The following table gathers calculated maximum shift of a host atom, outward shift of the neighbours and defect formation energy for 10 point defects in crystals that contain phosphorus. The calculations were performed in UPET 0.3.1 at the PET-OMat-S level.

| crystal | crystal structure | defect | max. shift of a host atom (Å) | mean outward shift of neighbours (Å) | defect formation energy (eV) |
|---|---|---|---|---|---|
| Ga2In5P7 | Imm2 | Ga-on-P antisite (site 2 of 4), cell of 28 atoms | 0.163 | 0.1 | 1.98 |
| Al3GaAsP3 | R3m | P vacancy (next to 4 Al), cell of 31 atoms | 0.189 | -0.1 | 3.89 |
| AlGaSbP | Pmm2 | P-on-Ga antisite, cell of 32 atoms | 0.194 | 0.0 | 1.67 |
| AlIn5P6 | P3m1 | P vacancy (site 1 of 6), cell of 35 atoms | 0.201 | -0.2 | 2.06 |
| B2PN | R3m | B vacancy (next to 1 N), cell of 27 atoms | 0.217 | 0.2 | 1.22 |
| Al3Ga2Sb4P | R3m | Sb-on-Al antisite (next to 3 P and 1 Sb), cell of 30 atoms | 0.314 | 0.2 | 1.06 |
| Li2ZnCdP2 | R3m | P vacancy (next to 3 Cd, 4 Li and 1 Zn), cell of 23 atoms | 0.357 | 0.0 | 1.96 |
| Al2SbP | P3m1 | Al vacancy (next to 1 P and 3 Sb), cell of 35 atoms | 0.454 | -0.4 | 2.03 |
| In4SbAsP2 | R3m | Sb-on-In antisite (next to 1 P and 3 Sb), cell of 32 atoms | 0.499 | 0.1 | 1.01 |
| AlGa2Sb2P | P3m1 | Sb vacancy (next to 3 Al and 1 Ga), cell of 23 atoms | 0.892 | -0.1 | 2.70 |

There is a general tendency for the outward shift of the neighbours to be smaller in those crystals whose defect formation energy is higher. Compare the P vacancy in Al3GaAsP3 with the Al vacancy in Al2SbP. With 3.89 eV against 2.03 eV, the P vacancy in Al3GaAsP3 has a higher defect formation energy, yet its outward shift of the neighbours of -0.1 Å is larger than the -0.4 Å of the Al vacancy in Al2SbP. For the other crystals the mean outward shift of the neighbours is 0.1 Å, while for the 6 that contain aluminium it is -0.1 Å.

All defects considered are neutral. Their energies are taken with respect to exchange of atoms with the pure elements.